For 8 crystals of space group P3m1, we calculated effective electron mass and band gap with optB88-vdW, using VASP. The results are given in the following table. The crystal structures used here had been relaxed beforehand with PBE+D3(BJ). Unlike the other columns, the mean atomic mass is taken from the formula and not from the calculations.

| crystal | mean atomic mass (u) | electron mass (mₑ) | band gap (eV) |
|---|---|---|---|
| Zr2SeS3 | 60 | 0.56 | 0.40 |
| Ga8TeSe7 | 77 | 0.09 | 0.45 |
| Ga7InSe8 | 77 | 0.09 | 0.52 |
| Sn4Se5S3 | 80 | 0.30 | 0.60 |
| Mo4SeS7 | 57 | 0.65 | 0.61 |
| Sn3SeS5 | 66 | 0.36 | 0.73 |
| Ga3InSe2S2 | 68 | 0.13 | 0.76 |
| Ga2SeS | 63 | 0.15 | 1.02 |

There is a general tendency for the effective electron mass to be smaller in crystals whose mean atomic mass is higher. Against this trend, Sn4Se5S3 has a higher mean atomic mass than Ga3InSe2S2 (80 u versus 68 u), and still the effective electron mass of Sn4Se5S3 is larger: 0.30 mₑ against 0.13 mₑ. Among the entries, 4 contain gallium. Their mean effective electron mass is 0.11 mₑ, compared with 0.47 mₑ for the rest.